### Table of maximum gap near the Fermi level and maximum atomic spin moment for antimony-doped crystals

The unnamed code was used with HSE06 for all entries. The table holds maximum gap near the Fermi level and maximum atomic spin moment. It covers 9 antimony-doped crystals. The geometries were not relaxed in this step. They had been relaxed with r2SCAN before.

```
crystal,crystal structure,defect,max. gap near the Fermi level (eV),max. spin moment of an atom (μB)
HfTiPb2O6,I4mm,"Sb-doped, cell of 40 atoms",2.7,0.60
SrGa2Te2Se2,Cccm,"Sb-doped, cell of 28 atoms",1.0,0.33
MgCN2,R-3m,"Sb-doped, cell of 64 atoms",2.4,0.32
Cd5HgSe5S,R3,"Sb-doped, cell of 48 atoms",0.7,0.31
Cu2O,Pn-3m,"Sb-doped, cell of 24 atoms",0.3,0.28
Cu2AgPS4,Pmn2_1,"Sb-doped, cell of 32 atoms",1.0,0.21
Si3GeO8,C2,"Sb-doped, cell of 48 atoms",2.3,0.20
Sn2O3,–,"Sb-doped, sheet, cell of 30 atoms",1.2,0.19
Mg2SiO4,Cmc2_1,"Sb-doped, cell of 42 atoms",2.7,0.15
```

The maximum gap near the Fermi level and the maximum atomic spin moment show no clear relation in this table.